The following table gives calculated distance to the site's neighbours and change in volume per atom for 11 point defects in crystals that contain arsenic. The calculations used PBE as implemented in the unnamed plane-wave code.

| crystal | crystal structure | defect | mean distance to neighbours (Å) | change in volume (%) |
|---|---|---|---|---|
| Al4SbAsP2 | Pm | 25% Si | 2.447 | 1.1 |
| GaAlAs2 | Pmn2_1 | Ge-doped, cell of 32 atoms | 2.461 | 0.3 |
| GaInAsP | C222 | 12.5% Ge, −2.4% biaxial strain in the (110) plane | 2.586 | 0.4 |
| In5As3P2 | Imm2 | Hg-doped, cell of 30 atoms | 2.638 | -0.2 |
| Ta4As3P | C2 | 16.7% Ge | 2.646 | 0.5 |
| Al2In2Sb3As | Pm | Ga-doped, cell of 32 atoms | 2.655 | 0.1 |
| InAs | Imm2 | Cd-doped, +2.25% biaxial strain in the (110) plane, cell of 32 atoms | 2.688 | -0.4 |
| Cu6PtAs | Fm-3m | Cd-doped, cell of 32 atoms | 2.696 | 1.3 |
| NbAs2 | I4/mmm | 11.1% Ti | 2.807 | -0.5 |
| Ca2Mg4AsN3 | Cm | La-doped, cell of 30 atoms | 2.824 | 4.9 |
| BaZnCuAs2 | I-4m2 | Cs-doped, cell of 25 atoms | 3.764 | 2.1 |

Knowing the change in volume per atom of one of these crystals gives little indication of its distance to the site's neighbours. Averaged over the 3 crystals that contain aluminium, the distance to the site's neighbours is 2.521 Å, compared with 2.831 Å for the remaining entries. Among the crystals listed, Cs-doped BaZnCuAs2 has the largest distance to the site's neighbours, at 3.764 Å, and Al4SbAsP2 with 25% Si the smallest distance to the site's neighbours, at 2.447 Å.